### Minimum direct gap and effective electron mass computed for a set of crystals that contain oxygen

Below are calculated minimum direct gap and effective electron mass for 8 crystals that contain oxygen. The method throughout is PBEsol, and the code is FLEUR. We did not relax the structures again here. They come from an earlier relaxation with LDA. The mean atomic mass column is taken from the formula, not from any of the runs.

```
crystal             minimum direct gap (eV)  electron mass (mₑ)  mean atomic mass (u)
TiSiO4 (Cmmm)                           1.1                 0.8                    23
KLaO2 (R-3m)                            3.7                 0.8                    53
ScGaCu2O4 (P-3m1)                       1.7                 0.5                    38
BaTiO3 (R3m)                            2.4                 0.8                    47
RbLaO2 (R-3m)                           3.3                 0.7                    64
Ca2ZrSnO6 (P4/mmm)                      3.8                 0.4                    39
Mg2ZrSnO6 (P4/mmm)                      1.0                 0.3                    35
AlGaIn2O6 (R3)                          2.5                 0.2                    42
```

Plotting the effective electron mass against the mean atomic mass for this set gives no clear pattern.